Listed here are the distance to the site's neighbours and change in volume per atom of 11 indium-doped crystals that contain oxygen, as obtained from SevenNet-0+D3(BJ) calculations run in SevenNet 0.13.0.

| crystal | crystal structure | defect | mean distance to neighbours (Å) | change in volume (%) |
|---|---|---|---|---|
| HfSiO4 | F-43m | In-doped, cell of 24 atoms | 2.02 | 9.21 |
| SiGe3O8 | Cmmm | In-doped, cell of 24 atoms | 2.10 | 6.00 |
| TiGeO4 | Cmmm | In-doped, cell of 24 atoms | 2.13 | 5.06 |
| ScNbSi2O8 | I-4m2 | In-doped, cell of 36 atoms | 1.97 | 4.93 |
| TiO2 | I4_1/amd | In-doped, +2.4% biaxial strain in the (001) plane, cell of 24 atoms | 2.03 | 4.47 |
| MgZnO2 | P-4m2 | In-doped, cell of 32 atoms | 2.12 | 2.91 |
| Hf2SiGeO8 | I-4 | In-doped, cell of 24 atoms | 2.29 | 2.09 |
| ZrZnO3 | R3c | In-doped, cell of 40 atoms | 2.12 | 1.72 |
| SrSnO3 | Pnma | In-doped, cell of 40 atoms | 2.16 | 0.85 |
| Y2AlGaO6 | R3 | In-doped, cell of 40 atoms | 2.24 | -0.72 |
| CdSbO3 | R3 | In-doped, cell of 40 atoms | 2.18 | -1.04 |

The change in volume per atom ranges from -1.04 % for In-doped CdSbO3 to 9.21 % for In-doped HfSiO4. There is a tendency for the change in volume per atom to be smaller when the distance to the site's neighbours is larger. Compare In-doped SiGe3O8 with In-doped ScNbSi2O8. The distance to the site's neighbours of In-doped SiGe3O8 is larger (2.10 Å against 1.97 Å), while its change in volume per atom is larger (6.00 % against 4.93 %), contrary to the tendency. In-doped HfSiO4 and In-doped TiO2 have nearly the same distance to the site's neighbours (2.02 Å and 2.03 Å) but clearly different change in volume per atom (9.21 % and 4.47 %).